Density and basal-plane lattice thermal conductivity at 300 K computed for crystals of three elements

The following table reports the density and basal-plane lattice thermal conductivity at 300 K of 6 crystals of three elements. All values were computed at the PET-OMAD-S+D3(BJ) level with UPET.

| crystal | density (g/cm³) | basal-plane lattice thermal conductivity at 300 K (W/(m K)) |
|---|---|---|
| ZnCd2Te3 (I-4m2) | 6.03 | 5 |
| CaZn2As2 (P-3m1) | 5.48 | 6 |
| LiCoO2 (R-3m) | 5.28 | 47 |
| Zn3SeS2 (P3m1) | 4.78 | 19 |
| AlInP2 (P-4m2) | 3.82 | 36 |
| Al5GaP6 (P-4m2) | 2.72 | 45 |

- The density ranges from 2.72 g/cm³ for Al5GaP6 to 6.03 g/cm³ for ZnCd2Te3.
- For most of the crystals, a higher density goes together with a lower basal-plane lattice thermal conductivity at 300 K.
- An exception is LiCoO2: its density (5.28 g/cm³) is higher than that of AlInP2 (3.82 g/cm³), yet its basal-plane lattice thermal conductivity at 300 K (47 W/(m K)) is higher than that of AlInP2 (36 W/(m K)).
- Separating the 3 crystals that contain zinc from the others gives mean values of the density of 5.43 g/cm³ and 3.94 g/cm³, respectively.